Listed are 14 crystals of two elements together with their Fermi velocity and density of states near the Fermi level. The numbers come from calculations with PBE+D3(BJ), run in GPAW 26.7.0. The crystal structures were relaxed beforehand with PBE, a different method from the one used for the values here. The mean atomic mass column is derived from the formula and is not a computed property.

```
crystal               mean atomic mass (u)  mean Fermi velocity (×10⁵ m/s)  DOS within 0.2 eV of the Fermi level (states/eV per atom)
LiAl3 (Cu3Au type)                    22.0                            12.0                                                        0.3
Ca2N (R-3m)                           31.4                             4.5                                                        0.3
Al2Cu (P4/mmm)                        39.2                            10.6                                                        0.3
Al2Cu (antifluorite)                  39.2                            11.5                                                        0.3
Li3La (P4/mmm)                        39.9                             1.8                                                        1.6
Al3Ag (Cu3Au type)                    47.2                            12.9                                                        0.3
LaC2 (I4/mmm)                         54.3                             7.1                                                        0.3
MgIn (P4/mmm)                         69.6                            13.0                                                        0.4
Ga3Sn (Cm)                            82.0                             9.7                                                        0.3
MgCd3 (Cu3Au type)                    90.4                            11.9                                                        0.4
MgIn3 (I4/mmm)                        92.2                            12.5                                                        0.4
LuGa3 (Cu3Au type)                    96.0                             8.0                                                        0.4
Ga2Au (antifluorite)                 112.1                            11.8                                                        0.3
LaAu3 (P4/mmm)                       182.5                             6.4                                                        0.5
```

There is no clear trend linking the density of states near the Fermi level to the Fermi velocity in this set. The 3 crystals that contain lanthanum have a mean Fermi velocity of 5.1 ×10⁵ m/s. The others average 10.8 ×10⁵ m/s. Of all entries, MgIn has the highest Fermi velocity (13.0 ×10⁵ m/s) and Li3La has the lowest Fermi velocity (1.8 ×10⁵ m/s).